# Results for chlorine-doped crystals: maximum gap near the Fermi level and distance to the site's neighbours

The table below gives the maximum gap near the Fermi level and distance to the site's neighbours of 10 chlorine-doped crystals. All values were calculated with r2SCAN in VASP.

\begin{tabular}{lrrrr}
\hline
crystal & crystal structure & defect & max. gap near the Fermi level (eV) & mean distance to neighbours (Å) \\
\hline
Cd2TeSe & P3m1 & Cl-doped, cell of 36 atoms & 0.6 & 2.89 \\
MgZnO2 & C2/m & Cl-doped, cell of 36 atoms & 2.5 & 2.37 \\
KBr & CsCl type & Cl-doped, cell of 32 atoms & 4.8 & 3.39 \\
Sb4Te3Se3 & – & Cl-doped, sheet, cell of 20 atoms & 0.4 & 3.15 \\
Li3NbS4 & P-43m & Cl-doped, cell of 32 atoms & 2.8 & 2.63 \\
PtS & P4\_2/mmc & Cl-doped, cell of 32 atoms & 0.5 & 2.42 \\
ScInCu2O4 & P-3m1 & Cl-doped, cell of 32 atoms & 1.0 & 2.25 \\
MgSe & wurtzite & Cl-doped, cell of 36 atoms & 3.2 & 2.65 \\
AlInO3 & R-3 & Cl-doped, cell of 40 atoms & 2.9 & 2.35 \\
Ba3HfTi2O9 & Pmm2 & Cl-doped, cell of 30 atoms & 2.7 & 2.47 \\
\hline
\end{tabular}

The largest maximum gap near the Fermi level in the table belongs to Cl-doped KBr, at 4.8 eV. The smallest belongs to Cl-doped Sb4Te3Se3, at 0.4 eV. Sorting the crystals by maximum gap near the Fermi level does not bring the distance to the site's neighbours into any recognisable order.